# Poisson's ratio, density and Young's modulus of crystals that contain aluminium

This table covers 9 crystals that contain aluminium. Its columns give the Poisson's ratio, density and Young's modulus, computed with PET-OMat-S using UPET.

| crystal | structure | Poisson's ratio | density (g/cm³) | Young's modulus (GPa) |
|---|---|---|---|---|
| CsRbAl2Cl6 | F-43m | 0.319 | 2.748 | 22.79 |
| Al3GaP2N2 | Pm | 0.262 | 3.288 | 167.36 |
| Al2Ga2Sb2AsP | Pm | 0.252 | 4.319 | 80.99 |
| AlIn4As2P3 | R3m | 0.274 | 4.575 | 76.95 |
| AlGaIn2As4 | Pmm2 | 0.266 | 4.897 | 76.18 |
| Y2ScAl2InN6 | C2/m | 0.191 | 5.472 | 243.64 |
| YAl3Ag2 | P6/mmm | 0.306 | 5.534 | 100.55 |
| TiAlCoRh | Pmmm | 0.333 | 7.290 | 173.40 |
| Al4Co2CuPt | P1 | 0.298 | 7.650 | 183.10 |

In the table, Y2ScAl2InN6 has the highest Young's modulus. That value is 243.64 GPa. At the other end sits CsRbAl2Cl6, with 22.79 GPa. Put the Young's modulus next to the density. Where the Young's modulus is higher, the density is mostly higher as well. Not every pair follows this. For Al3GaP2N2, the Young's modulus is 167.36 GPa, above the 76.18 GPa of AlGaIn2As4. But the density of Al3GaP2N2 is 3.288 g/cm³, which is lower than the 4.897 g/cm³ of AlGaIn2As4. Group the crystals. The 3 that contain arsenic have a mean Young's modulus of 78.04 GPa. The remaining ones have a mean of 148.47 GPa.